Calculated density of states near the Fermi level and work function of 12 films that contain palladium (vdW-DF-cx, SIESTA). The structures used here were relaxed with PBEsol in advance.

```
crystal,crystal structure,film,DOS within 0.2 eV of the Fermi level (states/eV per atom),work function (eV)
Pd5PtGe3(010),Amm2,17.3 Å,0.3,4.631
AuPdSn8(010),C222,11.5 Å,0.4,3.970
PdSn4(001),Ccce,6.4 Å,0.5,4.055
PdPtSi2(010),P2_1/m,3.6 Å,0.6,5.007
TiPdSi2(010),P2_1/m,5.3 Å,0.6,4.398
Ti2PdSi2Ge(001),–,"9 Å, Pd at the surface",0.6,4.187
Ti2Pd3Pt3(111),–,"9 Å, Pd at the surface",0.6,4.982
TiPdGe(10-10),P-62m,15.1 Å,0.7,4.343
PdF2(100),P4_2/mnm,7.2 Å,0.8,6.621
Pd3Ir2(001),Immm,20.3 Å,1.4,4.930
Ni5Pd(001),P2/m,18.3 Å,1.7,5.051
NiPd3(001),C2/c,6.6 Å,1.8,5.231
```

The largest work function belongs to PdF2(100), at 6.621 eV. The smallest work function belongs to AuPdSn8(010), at 3.970 eV. In most cases a crystal with a higher density of states near the Fermi level also has a larger work function. The trend does not hold for Ti2PdSi2Ge(001) and Pd5PtGe3(010). Ti2PdSi2Ge(001) has the higher density of states near the Fermi level, 0.6 states/eV per atom against 0.3 states/eV per atom, but its work function is smaller, 4.187 eV against 4.631 eV. TiPdGe(10-10) and PdPtSi2(010) also depart from the tendency: the density of states near the Fermi level of TiPdGe(10-10) is higher (0.7 states/eV per atom against 0.6 states/eV per atom), but its work function is smaller (4.343 eV against 5.007 eV).